Crystals of three elements and their band gaps

This table collects calculated band gaps for 10 crystals of three elements, obtained with PBEsol+D3(BJ) as implemented in PySCF. Geometries come from an earlier relaxation with r2SCAN. The mean atomic mass is not a result of the calculations but follows directly from the formula.

| crystal | band gap (eV) | mean atomic mass (u) |
|---|---|---|
| LaAuPb (P6_3mc) | 0.0 | 181.03 |
| In4Sb3P (P-43m) | 0.0 | 106.94 |
| In4SbP3 (P-43m) | 0.0 | 84.25 |
| KBiS2 (R-3m) | 1.4 | 78.05 |
| LiTlC (half-Heusler) | 0.0 | 74.44 |
| Sr2SeS (P4/mmm) | 2.6 | 71.57 |
| Cs2SnCl6 (Fm-3m) | 2.6 | 66.36 |
| AlAgS2 (P3m1) | 1.6 | 49.74 |
| Ca2SeS (P4/mmm) | 2.4 | 47.80 |
| SrAs2O6 (P-31m) | 3.5 | 37.05 |

There is a tendency for the band gap to be smaller where the mean atomic mass is higher. This does not hold for Sr2SeS and AlAgS2. The mean atomic mass of Sr2SeS is higher (71.57 u against 49.74 u), while its band gap is larger (2.6 eV against 1.6 eV). The PBEsol+D3(BJ) results for band gaps usually underestimate the measured values.